## Density, band gap and mean nearest-neighbour distance in a set of crystals that contain caesium

The table gives calculated density, band gap and mean nearest-neighbour distance for 10 crystals that contain caesium. The calculations were done in Quantum ESPRESSO at the PBEsol level.

```json
[
  {"crystal": "CsCuSnN2", "structure": "P-4m2", "density (g/cm³)": 5.9, "band gap (eV)": 0.000, "mean nearest-neighbour distance (Å)": 2.343},
  {"crystal": "Cs2Pd3S4", "structure": "Fmmm", "density (g/cm³)": 5.1, "band gap (eV)": 1.279, "mean nearest-neighbour distance (Å)": 2.620},
  {"crystal": "Cs2LiScCl6", "structure": "R-3m", "density (g/cm³)": 3.3, "band gap (eV)": 3.843, "mean nearest-neighbour distance (Å)": 2.704},
  {"crystal": "Cs2ClF", "structure": "P4/mmm", "density (g/cm³)": 3.8, "band gap (eV)": 4.705, "mean nearest-neighbour distance (Å)": 3.271},
  {"crystal": "CsKNaYCl6", "structure": "F-43m", "density (g/cm³)": 2.8, "band gap (eV)": 5.033, "mean nearest-neighbour distance (Å)": 2.837},
  {"crystal": "Cs2LiIrC6N6", "structure": "Fm-3m", "density (g/cm³)": 3.4, "band gap (eV)": 5.381, "mean nearest-neighbour distance (Å)": 1.617},
  {"crystal": "CsCaCl3", "structure": "cubic perovskite", "density (g/cm³)": 3.0, "band gap (eV)": 5.372, "mean nearest-neighbour distance (Å)": 2.897},
  {"crystal": "CsGaRe2O6", "structure": "P4/mmm", "density (g/cm³)": 8.4, "band gap (eV)": 0.000, "mean nearest-neighbour distance (Å)": 1.985},
  {"crystal": "CsTlCl3", "structure": "Fm-3m", "density (g/cm³)": 4.4, "band gap (eV)": 0.697, "mean nearest-neighbour distance (Å)": 2.893},
  {"crystal": "CsLiBr2", "structure": "P4/mmm", "density (g/cm³)": 3.3, "band gap (eV)": 3.176, "mean nearest-neighbour distance (Å)": 3.342}
]
```

For the 5 crystals in the table that contain chlorine, the mean band gap comes to 3.930 eV. For all the others it is 1.967 eV. When we compare the density with the band gap, we see that a higher density usually comes with a smaller band gap. This does not hold for Cs2ClF and CsLiBr2, though: the density of Cs2ClF is higher (3.8 g/cm³ compared with 3.3 g/cm³), yet its band gap is larger than that of CsLiBr2 (4.705 eV compared with 3.176 eV). Cs2LiIrC6N6 compared with CsKNaYCl6 does not follow the tendency either. With 3.4 g/cm³ against 2.8 g/cm³, Cs2LiIrC6N6 has the higher density, yet Cs2LiIrC6N6 has a band gap of 5.381 eV, which is larger than the 5.033 eV we got for CsKNaYCl6. Band gaps calculated with PBEsol are usually smaller than measured ones.